The table below lists the calculated Drude plasma energy, net spin moment per atom and lattice parameter c of 9 crystals of space group R3m that contain copper, obtained with PBEsol in VASP.

```
crystal   Drude plasma energy (eV)  net moment per atom (μB)    c (Å)
CoCu2Ag                        6.6                     0.410  25.4704
AlCoCu2                        5.1                     0.235  24.0901
CoNi2Cu                        6.0                     0.654  24.3174
FeNi2Cu                        5.5                     0.834  24.4985
TiNi2Cu                        4.5                     0.134  25.1433
Ni2CuRu                        5.4                     0.116  24.5355
NiCu2Pt                        5.7                     0.089  24.7684
Al2Co2Cu                       5.2                     0.569  30.6627
Al2CoCu                        5.6                     0.226  24.4108
```

Knowing the Drude plasma energy of a crystal here tells us little about its net spin moment per atom. Of all entries, CoCu2Ag shows the highest Drude plasma energy, 6.6 eV, and TiNi2Cu the lowest, 4.5 eV.